### Computed mean nearest-neighbour distance, maximum zone-centre phonon frequency without LO shift and minimum optical phonon frequency for a set of crystals that contain hafnium

Listed below are the mean nearest-neighbour distance, maximum zone-centre phonon frequency without LO shift and minimum optical phonon frequency of 11 crystals that contain hafnium, as calculated using SevenNet-l3i5+D3(BJ) and the SevenNet 0.13.0 code.

| crystal | structure | mean nearest-neighbour distance (Å) | max. phonon at Γ, no LO shift (cm⁻¹) | min. optical phonon at Γ (cm⁻¹) |
|---|---|---|---|---|
| HfSi2PbN4O2 | P1 | 1.783 | 956.0 | 89.6 |
| Ca2ZrHfO6 | P4/mmm | 2.216 | 812.0 | -162.9 |
| HfTiF8 | P2 | 1.880 | 755.6 | 52.3 |
| HfTiPb2O6 | P4/mmm | 2.151 | 745.2 | -210.3 |
| Na2HfZnO4 | C2/m | 2.172 | 602.4 | 103.4 |
| Zr3HfS8 | P-4m2 | 2.560 | 373.0 | -34.7 |
| Hf4SeS7 | P3m1 | 2.541 | 353.2 | 17.1 |
| HfPtS4 | P2/m | 2.440 | 334.4 | 27.3 |
| HfSeS | P2_1/m | 2.567 | 314.8 | 59.3 |
| HfSnSe2S2 | P3m1 | 2.609 | 314.4 | 20.0 |
| HfTiI8 | P2 | 2.710 | 248.9 | 26.2 |

Crystals with a larger mean nearest-neighbour distance tend to have a lower maximum zone-centre phonon frequency without LO shift. One departure from the trend involves Ca2ZrHfO6 and HfTiPb2O6: Ca2ZrHfO6 has the larger mean nearest-neighbour distance of the two (2.216 Å versus 2.151 Å) but the higher maximum zone-centre phonon frequency without LO shift (812.0 cm⁻¹ versus 745.2 cm⁻¹). The mean nearest-neighbour distance ranges from 1.783 Å for HfSi2PbN4O2 to 2.710 Å for HfTiI8. Imaginary phonon frequencies appear in the table with a negative sign. A structure with at least one such frequency is not stable in the form considered.